**Computed values for crystals that contain erbium: volume per atom and formation energy**

Calculations with PBE in VASP give the volume per atom and formation energy of the 8 crystals that contain erbium listed in the table below. The mean atomic mass in the table is not a result of the calculations. It follows directly from the formula.

| crystal | structure | volume per atom (Å³) | formation energy (eV/atom) | mean atomic mass (u) |
|---|---|---|---|---|
| Er2Fe6Co6P7 | P-6 | 11.92 | -0.81 | 59 |
| ErFe4Si2 | Pnnm | 13.39 | -0.48 | 64 |
| Er2Ti6In15Fe7 | C2 | 18.94 | 0.03 | 91 |
| ErNi5Sn | Pnma | 14.12 | -0.38 | 83 |
| Er3Mn4Al4 | Immm | 18.25 | -0.17 | 75 |
| ErBi | rock salt | 32.61 | -0.75 | 188 |
| TbErTi2Fe22 | Cm | 12.95 | -0.08 | 63 |
| Er2FeBC | Pnma | 15.52 | -0.27 | 83 |

As a broad tendency, the crystals with the higher mean atomic mass are also those with the larger volume per atom, but the tendency admits exceptions. Exceptions exist, and ErNi5Sn and Er3Mn4Al4 provide one. Although ErNi5Sn has the higher mean atomic mass of the two, 83 u against 75 u, its volume per atom of 14.12 Å³ is smaller than that of Er3Mn4Al4, 18.25 Å³. The largest volume per atom in the table belongs to ErBi (32.61 Å³), the smallest to Er2Fe6Co6P7 (11.92 Å³).

PBE usually gives volumes slightly larger than measured, and so densities slightly too low.